Density and mean nearest-neighbour distance for crystals that contain titanium

We calculated the density and mean nearest-neighbour distance of 12 crystals that contain titanium with PBEsol, using the unnamed code, and the results are listed below. The mean atomic mass column is not computed by the method. It is fixed by the formula of each crystal.

```
crystal,density (g/cm³),mean atomic mass (u),mean nearest-neighbour distance (Å)
MgTi (P4/mmm),3.2,36.1,2.88
NaTiS2 (R-3m),3.2,33.7,2.54
Ti8Si7Ge (Pmmm),4.7,40.8,2.61
TiV3Mn4B4 (Amm2),6.7,38.6,2.14
TiCo2Mo2Si3 (Cmcm),7.1,55.2,2.32
Sr2TiPtO6 (I4/m),7.2,51.4,2.07
Hf2Ti4C5 (R-3m),7.5,55.3,2.11
TiAlCoRu (F-43m),7.6,58.7,2.55
TiMo3CN3 (P3m1),8.2,48.7,2.13
Ti2Mo5 (C2/m),8.9,82.2,2.68
TiTa5C6 (P-3m1),13.2,85.4,2.21
ZrTiTa2W2 (Pmna),13.7,144.8,2.73
```

On the whole, a higher density goes with a higher mean atomic mass in this table. Expect some exceptions. The tendency does not hold for TiMo3CN3 and TiCo2Mo2Si3. The density of TiMo3CN3 is 8.2 g/cm³ and that of TiCo2Mo2Si3 is 7.1 g/cm³, but the mean atomic mass of TiMo3CN3 (48.7 u) is lower than that of TiCo2Mo2Si3 (55.2 u). Density is mean atomic mass over volume per atom, so heavier atoms can be outweighed by a larger volume. That is what happens for TiCo2Mo2Si3: its volume per atom is 12.862 Å³, against 9.889 Å³ for TiMo3CN3, and this makes it the less dense crystal.